In this table you will find 9 crystals that contain aluminium. I computed their elastic constant C44, Young's modulus and formation energy with PET-OMAD-S, running UPET.

<table>
<tr><th>crystal</th><th>C44 (GPa)</th><th>Young's modulus (GPa)</th><th>formation energy (eV/atom)</th></tr>
<tr><td>Al3Ga2As5 (R3m)</td><td>32.17</td><td>92.79</td><td>-0.3821</td></tr>
<tr><td>ZnAl7 (P4/mmm)</td><td>37.29</td><td>87.80</td><td>0.0130</td></tr>
<tr><td>AlGa2SbP2 (P3m1)</td><td>32.38</td><td>91.56</td><td>-0.2942</td></tr>
<tr><td>Ti3AlN4 (P3m1)</td><td>76.02</td><td>208.10</td><td>-1.4789</td></tr>
<tr><td>YAl3N4 (Pm-3m)</td><td>187.04</td><td>381.51</td><td>-1.0806</td></tr>
<tr><td>BaLaAl2Si2 (P6/mmm)</td><td>33.92</td><td>76.31</td><td>-0.3731</td></tr>
<tr><td>Al2W5Mo (P-4m2)</td><td>106.07</td><td>332.20</td><td>-0.0703</td></tr>
<tr><td>Al3Ga5As5N3 (P3m1)</td><td>37.24</td><td>96.31</td><td>-0.2573</td></tr>
<tr><td>AlGaIn4Sb6 (P3m1)</td><td>18.42</td><td>55.15</td><td>-0.0716</td></tr>
</table>

As a rough rule, the higher the elastic constant C44, the higher the Young's modulus, with some exceptions. I would point to ZnAl7 and Al3Ga2As5 as a case that goes against this. Although ZnAl7 has the higher elastic constant C44 (37.29 GPa, compared with 32.17 GPa), its Young's modulus (87.80 GPa) is lower than that of Al3Ga2As5 (92.79 GPa).

At one end of the range in Young's modulus stands YAl3N4 with 381.51 GPa, at the other AlGaIn4Sb6 with 55.15 GPa. Of the crystals in the table, 4 contain gallium. Their mean Young's modulus is 83.95 GPa, against 217.18 GPa for the remaining ones.